Crystals that contain sodium, calculated densities of states near the Fermi level

For 11 crystals that contain sodium, densities of states near the Fermi level were calculated with LDA, using FLEUR. Atomic positions and cells were first relaxed with PBE. Mean atomic mass is fixed by the formula, so it is not a result of these calculations. These results say nothing about whether every listed crystal can be made, and some have never existed outside of paper.

```
crystal,structure,mean atomic mass (u),DOS within 0.2 eV of the Fermi level (states/eV per atom)
Na4Mg2CS2,P4/mmm,24,0.392
Na4Ca2CS2,P4/mmm,28,0.870
NaVS2,R3m,35,1.093
Na3SeS2,P4/mmm,35,0.316
Na2Zn,I4/mcm,37,0.429
NaCoCuS2,P3m1,42,0.837
Na2GePbS4,C2/m,57,0.253
NaSrGa6,P4/mmm,66,0.457
NaAg2,cubic Laves,80,0.290
CsNaAu2,P4/mmm,137,0.080
NaAu2,cubic Laves,139,0.243
```

Density of states near the Fermi level ranges from 0.080 states/eV per atom for CsNaAu2 to 1.093 states/eV per atom for NaVS2. Where the mean atomic mass is higher, the density of states near the Fermi level is usually lower. Compare NaCoCuS2 and Na4Mg2CS2: the mean atomic mass is higher for NaCoCuS2 (42 u, against 24 u), but the density of states near the Fermi level is higher (0.837 states/eV per atom, against 0.392 states/eV per atom). NaSrGa6 is also an exception. Its mean atomic mass is higher than that of Na3SeS2 (66 u against 35 u), yet its density of states near the Fermi level is higher (0.457 states/eV per atom against 0.316 states/eV per atom). Mean density of states near the Fermi level: 0.627 states/eV per atom for the 6 crystals that contain sulfur, 0.300 states/eV per atom for the rest.